Young's modulus, bulk modulus, Poisson's ratio and maximum zone-centre phonon frequency without LO shift of crystals of space group Cm

Calculations with PBE in VASP supply the Young's modulus, bulk modulus, Poisson's ratio and maximum zone-centre phonon frequency without LO shift of 11 crystals of space group Cm, which the following table sets side by side.

| crystal | Young's modulus (GPa) | bulk modulus (GPa) | Poisson's ratio | max. phonon at Γ, no LO shift (cm⁻¹) |
|---|---|---|---|---|
| MgGeO3 | 137.0 | 107 | 0.2876 | 762 |
| Ga4SbAs2P | 95.0 | 59 | 0.2293 | 333 |
| MgZnCd2Te4 | 38.8 | 37 | 0.3233 | 243 |
| Al4GaAsP4 | 115.9 | 78 | 0.2539 | 428 |
| Cs2Rb2Se3S3 | 14.5 | 11 | 0.2815 | 444 |
| In3AsPN | 82.3 | 67 | 0.2967 | 476 |
| Y2ScNbO7 | 94.4 | 109 | 0.3558 | 852 |
| La4S5O | 63.0 | 62 | 0.3318 | 432 |
| Al2InBi2As | 57.1 | 42 | 0.2723 | 317 |
| Zn2CdHgS4 | 59.0 | 58 | 0.3306 | 309 |
| Al2GaInSb4 | 65.5 | 45 | 0.2559 | 300 |

Between MgZnCd2Te4, at 243 cm⁻¹, and Y2ScNbO7, at 852 cm⁻¹, lie the maximum zone-centre phonon frequencies without LO shift of all the other crystals. Crystals with a higher maximum zone-centre phonon frequency without LO shift mostly have a higher bulk modulus as well. Compare Cs2Rb2Se3S3 with Zn2CdHgS4. The maximum zone-centre phonon frequency without LO shift is higher for Cs2Rb2Se3S3, 444 cm⁻¹ against 309 cm⁻¹, and still the bulk modulus of Cs2Rb2Se3S3 is lower: 11 GPa against 58 GPa. On average, the maximum zone-centre phonon frequency without LO shift comes to 682 cm⁻¹ for the 3 crystals that contain oxygen and to 356 cm⁻¹ for the rest.